This table gives calculated values of minimum optical phonon frequency, maximum zone-centre phonon frequency without LO shift and mean nearest-neighbour distance for 6 crystals of two elements. The calculations were done with BLYP+D3(BJ) in SIESTA 5.4.2.

```
crystal     structure  min. optical phonon at Γ (cm⁻¹)  max. phonon at Γ, no LO shift (cm⁻¹)  mean nearest-neighbour distance (Å)
LiN3             R-3m                            128.4                               2108.88                                1.461
KN3              R-3m                            140.7                               2022.50                                1.613
ZnO          wurtzite                            108.4                                554.94                                1.988
CdO          wurtzite                             61.7                                447.67                                2.219
MgCl2            R-3m                            166.2                                361.44                                2.518
Ba2Si    antifluorite                             83.6                                182.50                                3.440
```

The mean nearest-neighbour distance ranges from 1.461 Å for LiN3 up to 3.440 Å for Ba2Si. The ranking by mean nearest-neighbour distance is the ranking by maximum zone-centre phonon frequency without LO shift read backwards.